The 8 crystals of three elements in the table below were treated with PBE0@PBE in GPAW, and their calculated band gaps are listed. Structural relaxation had been performed separately, using r2SCAN, before the properties were calculated. The mean atomic mass is not a calculated quantity but follows directly from the chemical formula.

```
crystal   structure  mean atomic mass (u)  band gap (eV)
SnSiO4      P-42_1m                  35.1          4.749
K2SnCl6       Fm-3m                  45.5          4.569
GaAl3As4         Cc                  56.3          2.706
ZnAgF3         Pnma                  46.0          4.321
RbK2Cl3        Immm                  45.0          7.136
Cd2SeS        P-4m2                  84.0          2.353
NbAlO4         C2/m                  30.6          6.278
GeSnO4         Pnc2                  42.6          3.905
```

Broadly speaking, the band gap and the mean atomic mass move in opposite directions: where the former is larger, the latter is usually lower. K2SnCl6 and GeSnO4 depart from this pattern: with 4.569 eV against 3.905 eV, K2SnCl6 has the larger band gap, yet its mean atomic mass of 45.5 u is higher than the 42.6 u found for GeSnO4. The largest band gap in the table is that of RbK2Cl3 (7.136 eV), and the smallest is that of Cd2SeS (2.353 eV).